## Electron affinity, ionisation energy and band gap of films with (11-20) faces

For each of 9 films with (11-20) faces, the table gives electron affinity, ionisation energy and band gap. These are RPBE results obtained with SIESTA 5.4.2. The crystal structures were relaxed beforehand with PBEsol.

```
crystal           crystal structure             film  electron affinity (eV)  ionisation energy (eV)  band gap (eV)
LiGaTe2(11-20)                  R3m            4.3 Å                     3.3                     5.7            2.4
Mg5TeS4(11-20)                 R-3m            5.7 Å                     3.8                     4.0            0.2
MgCd3Se3S(11-20)                R3m            6.4 Å                     3.5                     5.7            2.1
Si3Sn(11-20)                    R3m  6.1 Å, H-capped                     3.2                     4.7            1.6
LaLuY2O6(11-20)                P3m1            5.5 Å                     0.6                     3.6            3.1
GeTe(11-20)                     R3m            6.2 Å                     4.0                     4.5            0.5
MgScGaO4(11-20)                 R3m            8.2 Å                     2.2                     5.4            3.2
CdHgTeSe(11-20)                 R3m            6.7 Å                     3.8                     5.1            1.3
AlIn2AsP2(11-20)               P3m1            8.2 Å                     3.8                     5.1            1.4
```

In most cases, the larger the band gap, the smaller the electron affinity. The tendency does not hold for LiGaTe2(11-20) and Si3Sn(11-20). Although the band gap of LiGaTe2(11-20) (2.4 eV) is larger than that of Si3Sn(11-20) (1.6 eV), its electron affinity (3.3 eV) is larger than that of Si3Sn(11-20) (3.2 eV). The 4 crystals that contain tellurium have a mean band gap of 1.1 eV, the others one of 2.3 eV. Band gap ranges from 0.2 eV for Mg5TeS4(11-20) to 3.2 eV for MgScGaO4(11-20).